## The change in volume per atom and distance to the site's neighbours of point defects in crystals that contain selenium

This table collects calculated values of change in volume per atom and distance to the site's neighbours for 7 point defects in crystals that contain selenium. The calculations used PET-OMat-S+D3(BJ) as implemented in UPET 0.3.1.

```
crystal        crystal structure                      defect  change in volume (%)  mean distance to neighbours (Å)
Mo4SeS7                     P3m1  Sb-doped, cell of 48 atoms                   1.5                             2.64
Se                        P3_221                     3.7% Te                   0.9                             2.62
InSe                         R3m  Rh-doped, cell of 28 atoms                  −4.3                             2.61
Ag2HgSiTe2Se2                 C2  Al-doped, cell of 32 atoms                  −0.9                             2.60
Ga2TeSe                     P3m1                    12.5% Zn                  −1.5                             2.58
W2TeSe3                     P3m1                    16.7% As                  −1.2                             2.58
Zn2SeS                     P-4m2  In-doped, cell of 32 atoms                   1.8                             2.49
```

The distance to the site's neighbours and the change in volume per atom show no clear relation in this table. The change in volume per atom ranges from −4.3 % for Rh-doped InSe to 1.8 % for In-doped Zn2SeS.